**Calculated band gaps of crystals that contain tellurium**

For 7 crystals that contain tellurium, the band gaps were calculated with RPBE+D3 in VASP. The results are given in the following table. The crystal structures used here had previously been relaxed with PBE. It should be kept in mind that the mean atomic mass follows from the composition and was not calculated.

```
crystal    structure  band gap (eV)  mean atomic mass (u)
In4TeS3           Pm          1.184                    85
CdTe        wurtzite          0.758                   120
ZnTe        wurtzite          1.269                    96
TeO3            Pnma          1.254                    44
KInTe2        I4/mcm          1.093                   102
Zn2TeS          P3m1          0.515                    73
In8TeSeS6         Cm          1.312                    82
```

Of the crystals in the table, In8TeSeS6 has the largest band gap, at 1.312 eV, and Zn2TeS has the smallest, at 0.515 eV. The values of mean atomic mass do not follow those of band gap in any recognizable pattern here. The band gap is nearly the same for ZnTe and TeO3 (1.269 eV and 1.254 eV), but their mean atomic masses differ clearly, at 96 u and 44 u. It should be noted that RPBE+D3 generally gives band gaps below the measured ones.